With r2SCAN in VASP, the ionisation energy and electron affinity were calculated for 7 films with (100) faces that contain oxygen, and the table collects the results. All structures used here had previously been relaxed with PBE.

| crystal | crystal structure | film | ionisation energy (eV) | electron affinity (eV) |
|---|---|---|---|---|
| BaFe2P2O8(100) | P-1 | 4.0 Å | 4.72 | 3.5 |
| HfO2(100) | P4_2/nmc | 10.8 Å | 6.19 | 1.8 |
| Al2O3(100) | C2/m | 17.4 Å | 7.18 | 2.2 |
| ZrO2(100) | Pca2_1 | 10.6 Å | 7.42 | 3.2 |
| ScAlO3(100) | C2/m | 10.6 Å | 7.68 | 4.3 |
| GeSnO4(100) | Cmmm | 16.3 Å | 8.21 | 7.3 |
| SnO2(100) | rutile | 4.8 Å | 8.43 | 6.2 |

On the whole, the electron affinity rises with the ionisation energy, though not in every case. The tendency does not hold for Al2O3(100) and BaFe2P2O8(100): the ionisation energy of Al2O3(100) is higher (7.18 eV against 4.72 eV), but its electron affinity, 2.2 eV, is smaller than that of BaFe2P2O8(100), 3.5 eV. Of the crystals listed, SnO2(100) has the highest ionisation energy, at 8.43 eV, and BaFe2P2O8(100) the lowest ionisation energy, at 4.72 eV.